Films with (11-20) faces: surface energy, band gap and mean nearest-neighbour distance

For 13 films with (11-20) faces, the table gives surface energy, band gap and mean nearest-neighbour distance. The values come from PBEsol calculations that I run in VASP 6.6.1.

| crystal | crystal structure | film | surface energy (J/m²) | band gap (eV) | mean nearest-neighbour distance (Å) |
|---|---|---|---|---|---|
| LiAgCl2(11-20) | R3m | 4.0 Å | 0.128 | 3.4 | 2.36 |
| Cs2O(11-20) | R-3m | 18.6 Å | 0.207 | 0.9 | 2.73 |
| In2SbP(11-20) | R-3m | 5.9 Å | 0.650 | 0.0 | 2.72 |
| Al4GaP5(11-20) | R3m | 3.9 Å | 0.784 | 2.1 | 2.29 |
| FeMo2(11-20) | CdI2 type | 8.7 Å | 2.856 | 0.0 | 2.58 |
| InNi3Bi(11-20) | P-6m2 | 6.4 Å | 1.017 | 0.0 | 2.52 |
| SrHfSb2(11-20) | R-3m | 6.3 Å | 0.925 | 0.0 | 2.94 |
| Al3CoCu(11-20) | P3m1 | 6.1 Å | 1.780 | 0.0 | 2.40 |
| LuZnCuAs2(11-20) | P3m1 | 6.0 Å | 1.019 | 0.2 | 2.49 |
| Mg3HgTe3S(11-20) | P3m1 | 11.1 Å | 0.246 | 1.5 | 2.63 |
| Al3Ga2As3P2(11-20) | R3m | 7.9 Å | 0.798 | 1.0 | 2.39 |
| HfBe2(11-20) | P6/mmm | 5.6 Å | 2.701 | 0.0 | 2.31 |
| Al2InSb3(11-20) | P3m1 | 8.9 Å | 0.531 | 0.7 | 2.69 |

The band gap and the surface energy mostly run against each other. A larger band gap usually comes with a lower surface energy. Against this tendency, LuZnCuAs2(11-20) has a larger band gap than In2SbP(11-20) (0.2 eV against 0.0 eV) and yet a higher surface energy (1.019 J/m² against 0.650 J/m²). I find the same kind of exception when I compare Al4GaP5(11-20) with Cs2O(11-20). With 2.1 eV against 0.9 eV, Al4GaP5(11-20) has the larger band gap, and still its surface energy is higher: 0.784 J/m², where Cs2O(11-20) gives 0.207 J/m².